**Films that contain zirconium: electron affinity and band gap**

For 9 films that contain zirconium, I calculated the electron affinity and band gap with PBEsol in GPAW. The results are in the table below.

| crystal | crystal structure | film | electron affinity (eV) | band gap (eV) |
|---|---|---|---|---|
| ZrHfO4(010) | Pc | 15.1 Å | 3.6 | 3.486 |
| SrZrO3(001) | Pnma | 5.8 Å | 2.0 | 3.430 |
| CaSc2ZrO6(010) | P2_1/c | 5.1 Å | 1.7 | 3.429 |
| ZrSiO4(100) | I-4m2 | 5.6 Å | 2.7 | 3.195 |
| ZrTiO4(110) | C2/m | 10.9 Å | 4.0 | 3.193 |
| ZrSO(001) | P2_13 | 11.4 Å | 2.9 | 1.904 |
| ZrTiS4(010) | P2_1/m | 7.3 Å | 5.1 | 0.923 |
| Zr3Se2O4(001) | – | 8 Å, Se at the surface | 5.1 | 0.764 |
| ZrGeSeO3(001) | – | 10 Å, Se at the surface | 4.6 | 0.303 |

The electron affinity and the band gap tend to move in opposite directions: crystals with a larger electron affinity mostly show a smaller band gap. An exception can be seen in ZrHfO4(010), whose electron affinity (3.6 eV) is larger than that of CaSc2ZrO6(010) (1.7 eV), while its band gap (3.486 eV) is larger than that of CaSc2ZrO6(010) (3.429 eV).